Crystals that contain silicon: volume per atom, density and density of states near the Fermi level

Computed with PBE (SIESTA): volume per atom, density and density of states near the Fermi level for 13 crystals that contain silicon.

```
crystal	volume per atom (Å³)	density (g/cm³)	DOS within 0.2 eV of the Fermi level (states/eV per atom)
Si3C2 (Imm2)	12.47	2.884	0.14
Si2Ge3Sn2C (Amm2)	22.62	4.804	0.22
ZrNbSi4 (F222)	15.65	5.242	0.23
Ta3Si5Ge (Cm)	15.07	9.254	0.28
Pd2Ru2Si3Ge (Pm)	14.70	8.075	0.31
Ni4SiGe3 (Pm)	13.47	7.409	0.32
NbSi2 (P6_422)	14.76	5.589	0.39
ZrHfTa2Si4 (Pm)	16.43	9.400	0.41
ZrCuSi2 (P4/nmm)	15.69	5.583	0.41
IrRuSi4 (R-3m)	15.51	7.238	0.42
ZrTi2MoSi4 (C2/m)	16.04	5.115	0.57
Si2Sn (antifluorite)	23.77	4.073	0.59
Mn6AlSi (Pm-3)	11.35	7.034	1.39
```

Si2Sn has the largest volume per atom (23.77 Å³), Mn6AlSi the smallest (11.35 Å³). Sorting by the density does not sort the volume per atom in any clear way. The density follows from mean atomic mass over volume per atom. Taking the mass in u and the volume in Å³, a factor of 1.6605 converts to g/cm³.